# Exercise: density and formation energy of crystals that contain phosphorus

Below are 12 crystals that contain phosphorus. Their density and formation energy were computed at the PBE level with Quantum ESPRESSO 7.5. Note on the mass column: it comes from the formula alone, not from the calculations.

| crystal | density (g/cm³) | formation energy (eV/atom) | mean atomic mass (u) |
|---|---|---|---|
| GaPO4 (P3_121) | 3.4 | -2.10 | 27 |
| Cr2BiPO6 (R3) | 5.8 | -1.53 | 44 |
| Al2PN (Pmc2_1) | 2.7 | -0.83 | 25 |
| Mg2PI (P3m1) | 3.3 | -0.82 | 52 |
| Sc2Zn2P2C (P-6m2) | 4.1 | -0.53 | 42 |
| Al2GaP2N (P3m1) | 3.1 | -0.46 | 33 |
| Ga5Sb2As2P (Cm) | 5.0 | -0.26 | 77 |
| GaIn4As3P2 (Imm2) | 5.0 | -0.25 | 82 |
| AlGa5Sb3P3 (P3m1) | 4.6 | -0.23 | 69 |
| In3SbAsP (Imm2) | 5.2 | -0.17 | 95 |
| AlTlAsP (P3m1) | 5.4 | -0.12 | 84 |
| InP (NiAs type) | 5.6 | 0.06 | 73 |

The mean atomic mass and the formation energy go roughly hand in hand here. A higher mean atomic mass generally comes with a higher formation energy. An example against the trend is Cr2BiPO6 compared with Al2GaP2N. With 44 u against 33 u, Cr2BiPO6 has the higher mean atomic mass. Its formation energy, however, is lower: -1.53 eV/atom against -0.46 eV/atom. Next, compare Ga5Sb2As2P with AlGa5Sb3P3. This comparison also goes against the tendency. The mean atomic mass is 77 u for Ga5Sb2As2P and 69 u for AlGa5Sb3P3, so the mean atomic mass of Ga5Sb2As2P is higher. The formation energy is -0.26 eV/atom for Ga5Sb2As2P and -0.23 eV/atom for AlGa5Sb3P3. Thus the formation energy of Ga5Sb2As2P is lower than that of AlGa5Sb3P3.